# Computed formation energy and Fermi velocity across crystals that contain germanium

For 7 crystals that contain germanium, the formation energy and Fermi velocity were calculated with PBE using GPAW, and the table gives the results.

```
crystal     structure  formation energy (eV/atom)  mean Fermi velocity (×10⁵ m/s)
TaWGe            P3m1                      0.2915                             4.5
Pd2SiGe        P4/mmm                     −0.2851                             6.1
MgSiGe            R3m                      0.0138                             7.7
TiNbGe2          Pmm2                     −0.3524                             5.2
ZnRhIrGe        F-43m                     −0.3252                             3.7
TiWGe2           Pmm2                     −0.1297                             5.6
FeGe      zinc blende                      0.7854                             2.3
```

No clear link between the Fermi velocity and the formation energy appears in these data. FeGe has the highest formation energy, 0.7854 eV/atom, while TiNbGe2 has the lowest, −0.3524 eV/atom.